### Worked example: density, minimum direct gap and volume per atom of crystals of three elements

Consider the following 11 crystals of three elements. Their density, minimum direct gap and volume per atom were calculated using CP2K 2026.2 at the PBE+D4 level, and the results are given in the table.

<table>
<tr><th>crystal</th><th>structure</th><th>density (g/cm³)</th><th>minimum direct gap (eV)</th><th>volume per atom (Å³)</th></tr>
<tr><td>B4PN3</td><td>Imm2</td><td>2.31</td><td>1.4</td><td>10.428</td></tr>
<tr><td>Li2CO3</td><td>C2/c</td><td>2.04</td><td>5.1</td><td>10.030</td></tr>
<tr><td>CdZnS2</td><td>R3m</td><td>4.50</td><td>1.3</td><td>22.309</td></tr>
<tr><td>CsCaF3</td><td>cubic perovskite</td><td>3.97</td><td>7.0</td><td>19.228</td></tr>
<tr><td>KMgF3</td><td>cubic perovskite</td><td>2.98</td><td>7.2</td><td>13.425</td></tr>
<tr><td>CuAgBr2</td><td>P-4m2</td><td>5.82</td><td>0.6</td><td>23.611</td></tr>
<tr><td>Mg3ZnO4</td><td>Pm-3m</td><td>4.29</td><td>3.2</td><td>9.776</td></tr>
<tr><td>CdZnS2</td><td>P-4m2</td><td>4.49</td><td>1.4</td><td>22.366</td></tr>
<tr><td>ZnCdSe2</td><td>R3m</td><td>5.39</td><td>0.7</td><td>25.841</td></tr>
<tr><td>AlBN2</td><td>Amm2</td><td>2.46</td><td>2.5</td><td>11.124</td></tr>
<tr><td>Al2AsP</td><td>P-4m2</td><td>3.09</td><td>1.5</td><td>21.492</td></tr>
</table>

- Of all the crystals listed, ZnCdSe2 has the largest volume per atom (25.841 Å³) and Mg3ZnO4 the smallest (9.776 Å³).
- Crystals with a larger volume per atom tend, on the whole, to have a higher density as well.
- This does not hold for every pair. Although the volume per atom of KMgF3 (13.425 Å³) is larger than that of Mg3ZnO4 (9.776 Å³), the density of KMgF3 is lower: 2.98 g/cm³ against 4.29 g/cm³.
- Density is the mean atomic mass divided by the volume per atom. With the mass in u and the volume in Å³, multiplying the quotient by 1.6605 gives the density in g/cm³.